We calculated volume per atom and density for 14 crystals of three elements with rev-vdW-DF2, using VASP 6.6.1. The table gives the results. Mean atomic masses follow from the chemical formulas and are not results of the calculations.

```
crystal,structure,mean atomic mass (u),volume per atom (Å³),density (g/cm³)
BiSbS4,P-1,76.5,23.6,5.380
TaNbS4,C2/m,67.0,19.0,5.862
W4Se5O3,Cm,98.2,17.5,9.308
Hf3Se2S4,P3m1,91.3,22.9,6.621
Zn3In2S6,P3m1,56.2,21.7,4.295
GePb4C3,P6_3mc,117.2,22.0,8.838
Au2TeO3,Pma2,94.9,17.0,9.256
ReWS4,P2_1/m,83.0,18.3,7.531
Zn3Sn5O8,P4mm,57.4,17.3,5.511
GaPSe3,R-3,67.5,24.0,4.674
Si2GeC3,P3m1,27.5,11.6,3.924
InCuSe2,I-42d,84.1,25.0,5.593
W2Se3S,P-6m2,106.1,19.9,8.847
Be2IBr3,Cm,64.1,28.3,3.758
```

The density ranges from 3.758 g/cm³ for Be2IBr3 to 9.308 g/cm³ for W4Se5O3. The mean atomic mass and the density largely follow each other: a higher mean atomic mass usually comes with a higher density.

BiSbS4 departs from this. Its mean atomic mass is higher than that of TaNbS4 (76.5 u against 67.0 u), yet its density is lower (5.380 g/cm³ against 5.862 g/cm³). The lower density of BiSbS4 despite its heavier atoms follows from its volume per atom, 23.6 Å³ compared with 19.0 Å³ for TaNbS4. A further deviation concerns GePb4C3 and W4Se5O3. Although GePb4C3 has the higher mean atomic mass (117.2 u, compared with 98.2 u for W4Se5O3), its density is lower, at 8.838 g/cm³ compared with 9.308 g/cm³ for W4Se5O3. Although its atoms are heavier, GePb4C3 is the less dense of the two because they take up more room, 22.0 Å³ per atom against 17.5 Å³ for W4Se5O3. The mean density is 8.562 g/cm³ for the 3 crystals that contain tungsten and 5.792 g/cm³ for the remainder.